### Crystals of space group P-6m2 that contain carbon and their electron mean free path at 300 K, elastic constant C11 and phonon-limited resistivity at 300 K

We consider 12 crystals of space group P-6m2 that contain carbon. Their electron mean free path at 300 K, elastic constant C11 and phonon-limited resistivity at 300 K were calculated with the unnamed code at the PBEsol level and are listed below.

```
crystal,electron mean free path at 300 K (nm),C11 (GPa),resistivity from phonons at 300 K (μΩ cm)
W3Mo2C5,24,715,9.77
Ti4AlInC2,17,313,11.67
TaWCN,15,665,24.92
TaMo2CN2,10,683,14.81
TaAlMoC,8,361,20.95
NbAlWC,8,361,19.77
ZrVC2,8,265,22.46
NbAlMoC,8,348,20.35
Mo2GeC,7,408,21.14
ZrTaAlC,6,313,34.80
Ta2W3C5,5,637,26.92
Mo2AlC,5,371,25.48
```

Sorting the crystals by electron mean free path at 300 K gives no recognizable order in the elastic constant C11.